Crystals that contain oxygen: band gaps

Values of band gaps were computed with WC in Quantum ESPRESSO for 8 crystals that contain oxygen. They are listed below. Structural relaxation had been carried out beforehand with PBEsol. The column of mean atomic mass is derived from the formula of each crystal rather than calculated.

```
crystal,structure,mean atomic mass (u),band gap (eV)
SiO2,C222_1,20.0,5.7
Sc2GaInO6,P-6m2,37.0,2.3
Zr2TiSn3O9,Amm2,48.7,1.9
SnO2,P2_13,50.2,2.2
TaAsO4,Pmn2_1,53.3,2.1
LaTi2BiO6,Cm,54.0,0.0
GaInBi2O6,P-6m2,69.8,1.3
LaCuSeO,P4/nmm,74.4,1.5
```

Crystals with a larger band gap mostly have a lower mean atomic mass. One exception is LaCuSeO. Its band gap is larger than that of LaTi2BiO6 (1.5 eV against 0.0 eV), but its mean atomic mass, 74.4 u, is higher than that of LaTi2BiO6, 54.0 u. The largest band gap in the table is that of SiO2, 5.7 eV, and the smallest is that of LaTi2BiO6, 0.0 eV.